Results for crystals that contain platinum: volume per atom and maximum zone-centre phonon frequency without LO shift

Calculations with PET-OMAD-S in UPET gave the volume per atom and maximum zone-centre phonon frequency without LO shift of 9 crystals that contain platinum, which are listed in the table.

\begin{tabular}{lrrr}
\hline
crystal & structure & volume per atom (Å³) & max. phonon at Γ, no LO shift (cm⁻¹) \\
\hline
Mg3Pt2 & P6\_3/mmc & 19.63 & 275.6 \\
Cu3PtSn4 & P2/m & 18.77 & 250.0 \\
Sc2PdPt & Heusler & 17.30 & 251.8 \\
TaAl2Pt & I4/mmm & 15.73 & 309.6 \\
AlPt & P2\_13 & 14.41 & 334.3 \\
PtRh & R-3m & 14.20 & 225.0 \\
PtRu3 & P-6m2 & 13.72 & 272.3 \\
Cu3AgPt2 & Amm2 & 13.52 & 213.2 \\
Li2GaPt & F-43m & 13.42 & 426.8 \\
\hline
\end{tabular}

No clear relation between the volume per atom and the maximum zone-centre phonon frequency without LO shift appeared in this table.